## Crystals that contain germanium: calculated density and mean nearest-neighbour distance

Here we look at 17 crystals that contain germanium. Their density and mean nearest-neighbour distance, given in the table, come from calculations with revPBE carried out in GPAW. Note that the column for the mean atomic mass comes from the formula alone and not from the calculations.

```
crystal     structure  density (g/cm³)  mean atomic mass (u)  mean nearest-neighbour distance (Å)
Ti2GeO6          C222              2.5                  29.4                                1.799
Si3Ge3N8         R-3m              5.2                  29.6                                1.862
Si2GeC            R3m              3.7                  35.2                                2.059
Ge3N4           Fd-3m              6.2                  39.1                                1.958
Si3Ge            P2/m              3.0                  39.2                                2.389
Si4Ge3C         P-43m              3.8                  42.8                                2.180
Si6GeSn           R3m              3.3                  45.0                                2.436
Mg4GeSn        P4/mmm              3.2                  48.1                                2.861
SiGe         wurtzite              3.7                  50.4                                2.438
SiGe            P-3m1              3.7                  50.4                                2.435
Ni2Ge        P6_3/mmc              8.7                  63.3                                2.413
CoGe            P2_13              8.6                  65.8                                2.392
SiGe7           P-43m              4.7                  67.1                                2.480
GeSn2C            R3m              5.8                  80.5                                2.358
Ta4Ge3           C2/m             12.3                 134.5                                2.632
GePb      zinc blende              6.8                 139.9                                2.807
W2Ge           I4/mmm             15.5                 146.8                                2.741
```

If we order the crystals by mean atomic mass, the density mostly increases along the list, so a higher mean atomic mass tends to come with a higher density. A case that runs against it is Mg4GeSn, whose mean atomic mass of 48.1 u exceeds the 29.6 u of Si3Ge3N8, while its density of 3.2 g/cm³ is lower than the value for Si3Ge3N8, 5.2 g/cm³.

The density of Mg4GeSn is lower than that of Si3Ge3N8 even though Mg4GeSn has the heavier atoms. This is explained by the volume per atom, which is 24.7 Å³ for Mg4GeSn and only 9.5 Å³ for Si3Ge3N8. Because density equals mean atomic mass over volume per atom, the extra room taken by each atom of Mg4GeSn more than cancels its extra mass. Once more the tendency fails for SiGe (wurtzite) and Ge3N4. Of the two, SiGe (wurtzite) shows the higher mean atomic mass, 50.4 u against 39.1 u, but SiGe (wurtzite)'s density of 3.7 g/cm³ is lower than the value of 6.2 g/cm³ obtained for Ge3N4. Although the atoms of SiGe (wurtzite) are heavier, it is the less dense of the two, because those atoms take up more room: the volume per atom is 22.4 Å³ for SiGe (wurtzite), against 10.4 Å³ for Ge3N4. Since density is mean atomic mass divided by volume per atom, the larger volume outweighs the larger mass.